Table of maximum atomic spin moment and density of states near the Fermi level for point defects in crystals that contain cobalt

I ran PBEsol calculations in GPAW for 14 point defects in crystals that contain cobalt, and the table gives their maximum atomic spin moment and density of states near the Fermi level.

| crystal | crystal structure | defect | max. spin moment of an atom (μB) | DOS within 0.4 eV of the Fermi level (states/eV per atom) |
|---|---|---|---|---|
| Co2NiPt | P4/mmm | C interstitial, cell of 33 atoms | 1.777 | 1.147 |
| MnFeCo3Ni3 | P4mm | 16.7% Ir | 2.648 | 1.148 |
| Ba2CoWO6 | Fm-3m | 16.7% N | 1.911 | 0.389 |
| CoCu5 | R-3m | Co vacancy, cell of 23 atoms | 1.463 | 0.718 |
| Co2B | I4/mcm | 6.25% Pd | 1.200 | 1.026 |
| NbCo4W | F-43m | Fe-doped, cell of 24 atoms | 2.458 | 1.508 |
| CoCuBC | Amm2 | Al-doped, cell of 32 atoms | 0.425 | 0.480 |
| CoCu2Ag | Pmm2 | 25% Li | 1.513 | 0.798 |
| HfCoNiSi2 | I-4m2 | Pd-doped, cell of 25 atoms | 0.341 | 0.616 |
| HfCo4Mo | F-43m | Co-on-Mo antisite, cell of 24 atoms | 1.472 | 1.550 |
| Fe2Co6NiSi3 | P-3m1 | 11.1% Ge | 2.717 | 0.842 |
| Co4WMo | F-43m | 25% Mn | 1.625 | 1.298 |
| HfCo2 | cubic Laves | Ni-doped, cell of 24 atoms | 0.420 | 1.265 |
| Fe4CoNiPt2 | Amm2 | 25% Ga | 2.498 | 1.028 |

At the top of the maximum atomic spin moment range is Fe2Co6NiSi3 with 11.1% Ge with 2.717 μB, and at the bottom is Pd-doped HfCoNiSi2 with 0.341 μB. The maximum atomic spin moment does not follow the density of states near the Fermi level in any clear way here.

Although Co2B with 6.25% Pd and Fe4CoNiPt2 with 25% Ga match closely in density of states near the Fermi level (1.026 states/eV per atom against 1.028 states/eV per atom), their maximum atomic spin moment is clearly different (1.200 μB against 2.498 μB). The 3 crystals that contain iron have a mean maximum atomic spin moment of 2.621 μB, the others a mean of 1.328 μB.